The table below lists the elastic constant C13 and bulk modulus of 9 crystals that contain oxygen, calculated with PBEsol in the unnamed code.

| crystal | structure | C13 (GPa) | bulk modulus (GPa) |
|---|---|---|---|
| ScGaO3 | R32 | 131.83 | 200.7 |
| SrTi2SnO6 | P4/mmm | 116.15 | 188.6 |
| BaGe2PbO6 | P4/mmm | 115.25 | 169.4 |
| AlIn3O6 | R3 | 110.64 | 178.0 |
| ScAlBi2O6 | R3 | 109.85 | 152.0 |
| Ba2TiRuO6 | P4/mmm | 109.40 | 186.0 |
| Sr3LiAsO6 | R-3c | 49.05 | 108.5 |
| CaWO4 | I4_1/a | 46.66 | 81.6 |
| Cs2Sn2O3 | R-3m | 3.73 | 24.7 |

The highest bulk modulus in the table belongs to ScGaO3 and the lowest bulk modulus to Cs2Sn2O3. On the whole, the bulk modulus rises with the elastic constant C13: where the elastic constant C13 is higher, the bulk modulus is mostly higher too. Not every pair fits. Take BaGe2PbO6 (elastic constant C13 115.25 GPa, bulk modulus 169.4 GPa) and Ba2TiRuO6 (elastic constant C13 109.40 GPa, bulk modulus 186.0 GPa): BaGe2PbO6 has the higher elastic constant C13, yet its bulk modulus is lower.